For 10 crystals of space group P3m1, the minimum direct gap and effective electron mass listed here were obtained from calculations with revPBE, carried out in FLEUR MaX-R8.1. These calculations start from structures that had been relaxed with PBE. It should be borne in mind that such calculations do not establish whether all these crystals can be made. Some of them are purely hypothetical.

| crystal | minimum direct gap (eV) | electron mass (mₑ) |
|---|---|---|
| Al3As2P | 2.10 | 0.3 |
| InAlN2 | 0.93 | 0.1 |
| ZnPbSeS | 1.80 | 0.4 |
| ZnSnSeS | 1.32 | 0.4 |
| Zn2CdHgS4 | 0.80 | 0.1 |
| LuYO3 | 4.27 | 0.5 |
| CaGaGeH | 0.88 | 0.2 |
| Ca2CdHgS4 | 0.97 | 0.2 |
| Zn2TeSe | 0.55 | 0.1 |
| TiSiC2 | 1.39 | 0.9 |

A tendency is apparent: the minimum direct gap is mostly larger in those crystals where the effective electron mass is larger. The tendency does not hold for TiSiC2 and Al3As2P. With an effective electron mass of 0.9 mₑ, TiSiC2 lies above Al3As2P at 0.3 mₑ, yet the minimum direct gap of TiSiC2 is smaller, with 1.39 eV against 2.10 eV. The minimum direct gap ranges from 0.55 eV for Zn2TeSe to 4.27 eV for LuYO3.